# Table of distance to the site's neighbours and change in volume per atom for point defects in crystals that contain silicon

The table lists the distance to the site's neighbours and change in volume per atom of 11 point defects in crystals that contain silicon, calculated with PET-OMat-S in UPET 0.3.1.

```
crystal	crystal structure	defect	mean distance to neighbours (Å)	change in volume (%)
Si3Ge2	C2/m	5.56% B	2.10	-2.94
CaSi2	R-3m	Sn-doped, cell of 24 atoms	2.59	3.24
SiC	zinc blende	O-doped, cell of 54 atoms	2.02	-0.32
Si4SnC5	P3m1	Sc-doped, cell of 40 atoms	2.12	-0.43
Ta2VSi3C6	P3m1	16.7% N	1.94	-1.44
TiSi2	Fddd	Zr-doped, cell of 36 atoms	2.76	1.63
NiPt3Si4	Pm	6.25% As	2.65	1.03
CoNi3Si4	R3	12.5% Al	2.59	0.73
CoNiSi4	P4/mmm	Fe-doped, cell of 24 atoms	2.30	0.04
SiGe	zinc blende	12.5% In	2.57	4.09
ZnSiO3	Imm2	N-doped, cell of 30 atoms	1.82	0.57
```

The change in volume per atom and the distance to the site's neighbours mostly rise together: crystals with a larger change in volume per atom usually show a larger distance to the site's neighbours. Compare SiGe with 12.5% In and NiPt3Si4 with 6.25% As: the first has the larger change in volume per atom, 4.09 % against 1.03 %, but its distance to the site's neighbours is smaller, 2.57 Å against 2.65 Å. Among the crystals, 3 contain carbon. Their distances to the site's neighbours average 2.03 Å, those of the others 2.42 Å.